Minimum optical phonon frequency, density, maximum zone-centre phonon frequency without LO shift and mean nearest-neighbour distance of crystals that contain oxygen

Here you will find 10 crystals that contain oxygen, each with its minimum optical phonon frequency, density, maximum zone-centre phonon frequency without LO shift and mean nearest-neighbour distance. None of these values are measured. They come from PET-OMat-S calculations run in UPET 0.3.1.

\begin{tabular}{lrrrrr}
\hline
crystal & structure & min. optical phonon at Γ (cm⁻¹) & density (g/cm³) & max. phonon at Γ, no LO shift (cm⁻¹) & mean nearest-neighbour distance (Å) \\
\hline
CaTa2O6 & P4\_2/mnm & 41.2 & 7.12 & 841 & 2.03 \\
Cd2CoTeO6 & Fm-3m & -303.9 & 6.83 & 750 & 2.11 \\
Ta3NbO8 & Immm & -178.3 & 8.75 & 706 & 2.03 \\
SrZrTiFeO6 & F-43m & -255.8 & 4.85 & 855 & 2.14 \\
Nd2AlFeO6 & Fm-3m & -217.1 & 7.10 & 830 & 2.04 \\
MoO2 & P4\_2/mnm & 167.3 & 5.91 & 656 & 2.02 \\
LiNiAsO4 & I-4 & 122.0 & 3.65 & 764 & 1.81 \\
ErNbO4 & I-4m2 & -157.2 & 6.02 & 662 & 2.04 \\
Mg2CdCuO4 & Pm & 72.5 & 4.53 & 580 & 2.00 \\
LaTlO3 & cubic perovskite & -215.1 & 8.16 & 641 & 2.33 \\
\hline
\end{tabular}

Of the crystals listed, MoO2 has the highest minimum optical phonon frequency (167.3 cm⁻¹) and Cd2CoTeO6 the lowest (−303.9 cm⁻¹). As a rule, the minimum optical phonon frequency is lower where the mean nearest-neighbour distance is larger. This is a tendency, not a strict law. LaTlO3 and Cd2CoTeO6 are an example where the tendency fails: the mean nearest-neighbour distance of LaTlO3 is larger (2.33 Å against 2.11 Å), and still its minimum optical phonon frequency, −215.1 cm⁻¹, is higher than the −303.9 cm⁻¹ found for Cd2CoTeO6. Ta3NbO8 and MoO2 have nearly the same mean nearest-neighbour distance (2.03 Å and 2.02 Å) but clearly different minimum optical phonon frequencies: −178.3 cm⁻¹ and 167.3 cm⁻¹. When a frequency in the phonon table is negative, read it as imaginary. This indicates that the crystal is not stable in the structure we computed.